Below are 6 crystals that contain arsenic. The columns give their mean nearest-neighbour distance, density and Fermi velocity. These values come from PBEsol calculations in VASP 6.6.1.

| crystal | structure | mean nearest-neighbour distance (Å) | density (g/cm³) | mean Fermi velocity (×10⁵ m/s) |
|---|---|---|---|---|
| AuAsPCl | R3m | 2.552 | 6.51 | 5.5 |
| AuSbAsI | R3m | 2.824 | 8.24 | 5.8 |
| ScVAs2 | R-3m | 2.573 | 5.76 | 2.1 |
| CrFeAs2 | P-3m1 | 2.408 | 7.48 | 3.5 |
| TaAs | P6_3/mmc | 2.530 | 9.99 | 4.9 |
| ErAs | rock salt | 2.859 | 8.60 | 0.7 |

The highest density belongs to TaAs, with 9.99 g/cm³. The lowest belongs to ScVAs2, with 5.76 g/cm³. In this table, the mean nearest-neighbour distance and the density show no clear relation.